Below are defect formation energy and gap between filled and empty levels of 16 sulfur vacancies. The values come from PBE calculations run in SIESTA 5.4.2.

| crystal | crystal structure | defect | defect formation energy (eV) | gap between filled and empty levels (eV) |
|---|---|---|---|---|
| NaS2 | I-42d | S vacancy (2-fold site), cell of 23 atoms | −0.47 | 1.41 |
| ZrSnSe2S2 | – | S vacancy, sheet, cell of 35 atoms | 0.46 | 0.00 |
| Sb4Te3S3 | – | S vacancy (3-fold site), sheet, cell of 19 atoms | 1.12 | 0.34 |
| HfSn3S8 | R-3m | S vacancy (next to 1 Hf and 2 Sn), cell of 23 atoms | 1.22 | 0.02 |
| SnSeS | – | S vacancy, sheet, cell of 35 atoms | 1.40 | 0.31 |
| Sn4SeS7 | R3m | S vacancy (site 3 of 3), cell of 23 atoms | 1.48 | 0.10 |
| GeS | – | S vacancy, sheet, cell of 31 atoms | 1.53 | 1.02 |
| CdS | zinc blende | S vacancy, cell of 31 atoms | 1.57 | 1.72 |
| PtSn2Se3S3 | – | S vacancy (site 1 of 3), sheet, cell of 26 atoms | 1.87 | 0.25 |
| Pb7SeS6 | C2/m | S vacancy (site 2 of 3), cell of 27 atoms | 2.21 | 0.40 |
| CdZnS2 | P3m1 | S vacancy (next to 3 Cd and 1 Zn), cell of 35 atoms | 2.24 | 1.90 |
| ZnS | wurtzite | S vacancy, cell of 35 atoms | 2.53 | 2.20 |
| MoTeS | – | S vacancy, sheet, cell of 35 atoms | 3.31 | 0.43 |
| Zn2SeS | P-4m2 | S vacancy, cell of 31 atoms | 3.65 | 1.89 |
| Mg2Zn3CdS6 | P3m1 | S vacancy (site 6 of 6), cell of 35 atoms | 3.84 | 1.77 |
| Zn5CdS6 | P3m1 | S vacancy (site 1 of 6), cell of 35 atoms | 3.85 | 1.77 |

Of all entries, the S vacancy in ZnS shows the largest gap between filled and empty levels (2.20 eV) and the S vacancy in ZrSnSe2S2 the smallest (0.00 eV). In most pairs of crystals, the one with the higher defect formation energy also has the larger gap between filled and empty levels. The S vacancy in PtSn2Se3S3 and the S vacancy in NaS2 break the pattern. Defect formation energy: 1.87 eV for the S vacancy in PtSn2Se3S3, −0.47 eV for the S vacancy in NaS2. Gap between filled and empty levels: 0.25 eV for the S vacancy in PtSn2Se3S3, 1.41 eV for the S vacancy in NaS2, so the gap between filled and empty levels of the S vacancy in PtSn2Se3S3 is smaller. For the 5 crystals that contain zinc, the mean gap between filled and empty levels comes to 1.91 eV. The other crystals give 0.55 eV. All defects are neutral. Their energies refer to atoms exchanged with the pure elements.